### Screening of crystals of two elements by minimum direct gaps

Using GPAW with GLLB-SC, we computed the minimum direct gaps for a set of 12 crystals of two elements, listed in the table that follows. All calculations start from structures relaxed earlier with r2SCAN. One column, the mean atomic mass, is simply worked out from the formula rather than calculated.

```
crystal  structure  minimum direct gap (eV)  mean atomic mass (u)
Li3Sb     P6_3/mmc                     2.67                 35.65
FeAs2         Pnnm                     0.95                 68.56
CaH2          Pnma                     6.65                 14.03
AlN       P4_2/mnm                     6.22                 20.49
Cs2Se3      Cmc2_1                     1.98                100.55
Li3Sb        Fm-3m                     3.37                 35.65
PtS       P4_2/mmc                     1.19                113.57
ZnO       wurtzite                     2.32                 40.69
InCl     CsCl type                     2.28                 75.13
Y2O3        P2_1/m                     5.86                 45.16
Mg3P2        Pn-3m                     2.56                 26.97
CaF2         P-62m                    12.76                 26.02
```

Sorting the table by mean atomic mass shows that the minimum direct gap mostly goes the other way, so a higher mean atomic mass tends to go with a smaller minimum direct gap. An exception to this trend shows up with Y2O3 and Mg3P2. Although Y2O3 has the higher mean atomic mass of the two (45.16 u against 26.97 u), its minimum direct gap is larger, at 5.86 eV against 2.56 eV.